The table brings together 7 crystals of space group Im-3m and their Debye temperature and lattice parameter a, every figure the result of a calculation with PBEsol, run in GPAW.

```
crystal	elastic Debye temperature (K)	a (Å)
Y3ScCu4	307	6.75
Y4Cd3Hg	223	7.36
Sc4Ag3Rh	302	6.66
Y4CdHg3	201	7.34
Sc4AgRh3	283	6.47
YSc3Cu4	344	6.54
Al4Co3Os	578	5.77
```

- On the whole, crystals with a larger lattice parameter a have a lower Debye temperature, though the rule is not strict.
- The comparison of Y3ScCu4 with Sc4AgRh3 goes against the trend. With 6.75 Å to 6.47 Å, Y3ScCu4 has the larger lattice parameter a, but with 307 K to 283 K, its Debye temperature is the higher of the two.
- For Debye temperature, Al4Co3Os sits at the upper end of the table with 578 K and Y4CdHg3 at the lower end with 201 K.
- Averaged over the 4 crystals that contain yttrium, the Debye temperature is 269 K. For the others, it is 388 K.